Below you'll find 7 films that contain titanium with their work function, surface energy and mean nearest-neighbour distance. These are calculated values. The method was r2SCAN, run in the unnamed code.

```json
[
  {"crystal": "ZrTiC2(11-20)", "crystal structure": "R-3m", "film": "4.8 Å", "work function (eV)": 3.665, "surface energy (J/m²)": 3.594, "mean nearest-neighbour distance (Å)": 2.17},
  {"crystal": "Hf2Ti2C3N(11-20)", "crystal structure": "R-3m", "film": "7.9 Å", "work function (eV)": 3.621, "surface energy (J/m²)": 3.389, "mean nearest-neighbour distance (Å)": 2.12},
  {"crystal": "TiAlCoRu(110)", "crystal structure": "F-43m", "film": "6.3 Å", "work function (eV)": 4.512, "surface energy (J/m²)": 2.752, "mean nearest-neighbour distance (Å)": 2.48},
  {"crystal": "HfTiNbN3(11-20)", "crystal structure": "P3m1", "film": "9.3 Å", "work function (eV)": 3.101, "surface energy (J/m²)": 2.544, "mean nearest-neighbour distance (Å)": 2.07},
  {"crystal": "TiAl4Co(010)", "crystal structure": "Amm2", "film": "3.9 Å", "work function (eV)": 4.345, "surface energy (J/m²)": 1.596, "mean nearest-neighbour distance (Å)": 2.44},
  {"crystal": "TiSi(110)", "crystal structure": "Pnma", "film": "7.9 Å", "work function (eV)": 4.036, "surface energy (J/m²)": 1.905, "mean nearest-neighbour distance (Å)": 2.44},
  {"crystal": "Hf2TiN3(100)", "crystal structure": "P2_1/m", "film": "16.2 Å", "work function (eV)": 3.941, "surface energy (J/m²)": 2.637, "mean nearest-neighbour distance (Å)": 2.13}
]
```

TiAlCoRu(110) comes out with the largest work function, 4.512 eV. At the other end is HfTiNbN3(11-20), with 3.101 eV. Crystals with a larger mean nearest-neighbour distance mostly have a larger work function as well. It is a tendency, not a strict rule.

ZrTiC2(11-20) is one case that doesn't fit. Its mean nearest-neighbour distance of 2.17 Å is larger than the 2.13 Å of Hf2TiN3(100). Its work function of 3.665 eV is smaller than the 3.941 eV of Hf2TiN3(100). Split the table by whether the crystals contain hafnium. The 3 that do average 3.554 eV in work function, the others 4.139 eV.